### Point defects in crystals that contain gallium: distance to the site's neighbours and density of states near the Fermi level

The table below lists the distance to the site's neighbours and density of states near the Fermi level of 9 point defects in crystals that contain gallium, all calculated with PBE in GPAW.

```
crystal   crystal structure                                             defect  mean distance to neighbours (Å)  DOS within 0.4 eV of the Fermi level (states/eV per atom)
Ga                     Cmce  6.25% Pb, +2.4% biaxial strain in the (100) plane                             3.01                                                      0.282
GaAu                   Pnma                                           12.5% Pt                             2.83                                                      0.267
LiSc2Ga2             P4/mbm                          Y-doped, cell of 30 atoms                             3.28                                                      0.749
SrGa2                P6/mmm                         Ba-doped, cell of 24 atoms                             3.54                                                      0.470
Nb2GaC             P6_3/mmc                                             25% Al                             3.00                                                      0.405
LiGa4Ru              P4/mmm                         Zn-doped, cell of 24 atoms                             2.65                                                      0.358
GaInSbAs                R3m                                           14.3% Se                             2.77                                                      0.144
AlGa5In2               Fmmm                                             10% Hg                             3.09                                                      0.408
Ga2Pt                I4/mmm    25% Zn, −0.8% biaxial strain in the (001) plane                             2.61                                                      0.376
```

The density of states near the Fermi level and the distance to the site's neighbours tend to rise together in this table, although not without exception. Not every pair follows this. The distance to the site's neighbours of Ga2Pt with 25% Zn (2.61 Å) is smaller than that of GaAu with 12.5% Pt (2.83 Å), even though Ga2Pt with 25% Zn has a higher density of states near the Fermi level, 0.376 states/eV per atom against 0.267 states/eV per atom. The highest density of states near the Fermi level in this table is that of Y-doped LiSc2Ga2, 0.749 states/eV per atom, while the lowest is that of GaInSbAs with 14.3% Se, 0.144 states/eV per atom.